What follows is a table of 6 films with (10-10) faces with their density of states near the Fermi level and work function, each value calculated with rev-vdW-DF2 in VASP 6.6.1. For the structures, I took the ones previously relaxed with PBE.

```
crystal            crystal structure                    film  DOS within 0.2 eV of the Fermi level (states/eV per atom)  work function (eV)
Lu2Sc4V3N9(10-10)                  –  8 Å, Lu at the surface                                                      0.401               3.614
PdTe2(10-10)               CdI2 type                  17.7 Å                                                      0.453               4.947
NbN(10-10)                         –  8 Å, Nb at the surface                                                      0.475               3.916
TaNb2N3(10-10)                     –  8 Å, Ta at the surface                                                      0.477               4.223
Sc2VN3(10-10)                      –  8 Å, Sc at the surface                                                      0.479               3.267
MnBi(10-10)                NiAs type                  14.9 Å                                                      0.517               4.517
```

The work function and the density of states near the Fermi level do not seem to be connected in any obvious way here. No crystal in the table has a density of states near the Fermi level above that of MnBi(10-10), which is 0.517 states/eV per atom, or below that of Lu2Sc4V3N9(10-10), which is 0.401 states/eV per atom.